## Computed band gaps across crystals that contain nitrogen

Set: 8 crystals that contain nitrogen. Quantities: band gaps. Source: SCAN calculations in VASP. The input structures had been relaxed with PBEsol first. The column of mean atomic mass needs no calculation. The formula fixes it.

```
crystal,structure,mean atomic mass (u),band gap (eV)
Al2GaInN4,Cm,36.8,2.288
Sc3Ga2N5,R-3m,34.4,1.333
Y2ScAlN4,C2/m,38.2,0.679
YScN2,Fd-3m,40.5,0.336
Zr3HfN4,P-6m2,63.5,0.000
Hf2TaNb2CN4,Cm,79.2,0.000
HfTaNb2N4,P4/mmm,75.2,0.000
NbCrMo2N4,P2/m,49.1,0.000
```

- Split the table by whether the crystals contain niobium. The 3 that do have a mean band gap of 0.000 eV. The others have 0.927 eV.
- A higher mean atomic mass usually goes with a smaller band gap in this table.
- Al2GaInN4 goes against this. Its mean atomic mass is higher than that of Sc3Ga2N5 (36.8 u against 34.4 u). Yet its band gap is larger (2.288 eV against 1.333 eV).